This table gives calculated mean nearest-neighbour distance and density for 20 crystals that contain silicon. The method is PET-OMat-S, and the calculations were done in UPET 0.3.1. The mean atomic mass comes from the formula alone, not from the calculations.

```
crystal	mean nearest-neighbour distance (Å)	mean atomic mass (u)	density (g/cm³)
ZrTiSi2O8 (Pm)	1.70	27	2.24
Si2GeP4 (P2_1/m)	2.27	36	2.66
ZrSiGeO6 (P2)	1.71	32	2.86
CaZnSi2O6 (C2/c)	1.75	26	3.69
CaIn2Si2 (P4mm)	2.81	65	3.80
Si7SnC8 (Cm)	1.90	26	3.83
ZrSi2N4 (Pm)	1.80	29	3.91
ZrSi3Ge3C (Pmm2)	2.20	51	4.19
CaGa3Si (I4mm)	2.67	55	4.54
ZrTiSi (P-62m)	2.67	56	5.24
Zr2HfSi3N8 (P1)	1.81	40	5.52
Si3Ge2SnN8 (C2/m)	1.87	33	5.54
SiGe2Sn3C2 (P3m1)	2.23	69	5.59
Si3Sn2Pb3 (Cm)	2.62	118	6.15
Cr5SiB2 (I4/mcm)	2.13	39	6.36
ScIrSi3 (I4mm)	2.46	64	6.49
Mn5SiB2 (I4/mcm)	2.12	41	6.79
CeCo2Si2 (I4/mmm)	2.45	63	6.87
SiSn2Pb5 (P3m1)	2.88	163	7.03
YIr2Si2 (I4/mmm)	2.55	106	10.59
```

- The mean nearest-neighbour distance ranges from 1.70 Å for ZrTiSi2O8 to 2.88 Å for SiSn2Pb5.
- Where the mean atomic mass is higher, the mean nearest-neighbour distance is mostly larger too.
- Not every crystal fits. SiGe2Sn3C2 has the higher mean atomic mass (69 u, against 55 u for CaGa3Si) but the smaller mean nearest-neighbour distance (2.23 Å, against 2.67 Å).